### Crystals that contain magnesium, shear modulus and maximum zone-centre phonon frequency without LO shift

Table of shear modulus and maximum zone-centre phonon frequency without LO shift for 16 crystals that contain magnesium. The calculations were done in SevenNet with SevenNet-0.

| crystal | structure | shear modulus (GPa) | max. phonon at Γ, no LO shift (cm⁻¹) |
|---|---|---|---|
| Mg6CdO7 | I4/mmm | 75.91 | 585.6 |
| MgMn2F6 | P-3m1 | 21.17 | 385.5 |
| Mg5HgSe2S4 | P3m1 | 15.54 | 337.4 |
| MgPtO2 | R-3m | 31.60 | 580.9 |
| MgZnGa4N4F4 | F-43m | 17.12 | 609.6 |
| Mg5SnO6 | C2/m | 43.68 | 541.2 |
| CaMg2CdTe4 | Cm | 8.78 | 240.6 |
| MgHgO2 | Pmn2_1 | 23.78 | 518.2 |
| MgHg2Te2S | Imm2 | 9.70 | 273.6 |
| MgZn5Cd2S8 | P3m1 | 23.46 | 333.3 |
| Mg3Zn4CdO8 | Pm | 39.07 | 551.1 |
| La6MgInC2 | P4/mmm | 19.34 | 347.2 |
| Mg3Bi2 | Pn-3m | 5.51 | 224.9 |
| MgZn2CdS4 | P3m1 | 22.32 | 331.6 |
| Mg2Ni3B | R-3m | 50.89 | 356.1 |
| MgTiO3 | C2/c | 49.06 | 820.7 |

The shear modulus runs from 5.51 GPa for Mg3Bi2 up to 75.91 GPa for Mg6CdO7. Maximum zone-centre phonon frequency without LO shift and shear modulus tend to go up together here: where the maximum zone-centre phonon frequency without LO shift is higher, the shear modulus is mostly higher as well.

MgZnGa4N4F4 and Mg2Ni3B don't fit this. The maximum zone-centre phonon frequency without LO shift of MgZnGa4N4F4 is higher (609.6 cm⁻¹ vs. 356.1 cm⁻¹), but its shear modulus of 17.12 GPa is lower than the 50.89 GPa of Mg2Ni3B. Mg6CdO7 and MgPtO2 sit side by side in maximum zone-centre phonon frequency without LO shift, at 585.6 cm⁻¹ and 580.9 cm⁻¹, but come apart in shear modulus, at 75.91 GPa and 31.60 GPa.

Whether all of these crystals can be made is not something these calculations tell us, and some of them exist only on paper.